Calculated effective hole mass, minimum direct gap, effective electron mass and density of crystals that contain tantalum

Listed below are 6 crystals that contain tantalum with their effective hole mass, minimum direct gap, effective electron mass and density. All values were calculated with PBEsol in VASP.

```
crystal            hole mass (mₑ)  minimum direct gap (eV)  electron mass (mₑ)  density (g/cm³)
Mg4Ta2Se9 (P-3c1)           0.369                    0.437                0.26            5.688
Sr2TaBiO6 (C2/m)            0.488                    2.455                0.48            7.488
LaTaSn2O6 (C2/m)            0.972                    1.890                0.41            7.077
Ta3B3N8 (P-6)               1.222                    1.637                1.05            7.314
TaNbCu2O6 (R-3)             2.678                    0.562                0.55            7.548
Ta8Ag2O21 (C2/m)            2.721                    2.257                1.54            9.536
```

A tendency can be seen for the effective hole mass to be larger where the density is higher. An exception is seen with Sr2TaBiO6 and LaTaSn2O6: Sr2TaBiO6 has the higher density (7.488 g/cm³ against 7.077 g/cm³), yet its effective hole mass (0.488 mₑ) is smaller than that of LaTaSn2O6 (0.972 mₑ). The highest density in the table is found for Ta8Ag2O21 (9.536 g/cm³), and the lowest for Mg4Ta2Se9 (5.688 g/cm³).